For 16 crystals of space group Cm that contain sulfur, the table gives the density, band gap and volume per atom obtained from rev-vdW-DF2 calculations in VASP. The column of mean atomic mass needs no calculation, since it follows from the formula.

```
crystal       mean atomic mass (u)  density (g/cm³)  band gap (eV)  volume per atom (Å³)
W2MoS6                       72.89            6.761          0.953                17.902
W3Se2S4                      93.08            8.194          0.947                18.863
Mo4Se5S3                     72.90            6.189          0.835                19.560
TiPtSe2S2                    77.50            6.377          0.200                20.181
W2SnSe2S4                    85.84            6.907          0.294                20.638
Al3AsSeS2                    42.71            3.427          0.000                20.694
Al3SbSeS2                    49.40            3.759          0.000                21.824
Al3PSeS2                     36.43            2.640          1.384                22.911
MoSn2Se3S3                   74.05            5.210          0.000                23.602
Re4Te7S                     139.17            9.603          0.000                24.066
BiSb3S6                      76.66            5.111          0.713                24.907
Sc4Te3S3                     65.88            4.352          0.284                25.135
ZrHf2TeSe4S                 102.64            6.668          0.000                25.562
Cd3HgS4                      83.26            5.368          0.523                25.757
ZrHf2Te3Se2S                113.45            6.910          0.000                27.261
In6Se5S                      92.99            5.262          0.213                29.346
```

The mean atomic mass and the density tend to rise together: crystals with a higher mean atomic mass mostly show a higher density. Compare In6Se5S and W2MoS6. Although the mean atomic mass of In6Se5S is higher (92.99 u against 72.89 u), its density (5.262 g/cm³) is lower than the 6.761 g/cm³ of W2MoS6. Compared with W2MoS6, In6Se5S has heavier atoms but a lower density, since they take up more room (29.346 Å³ against 17.902 Å³ per atom).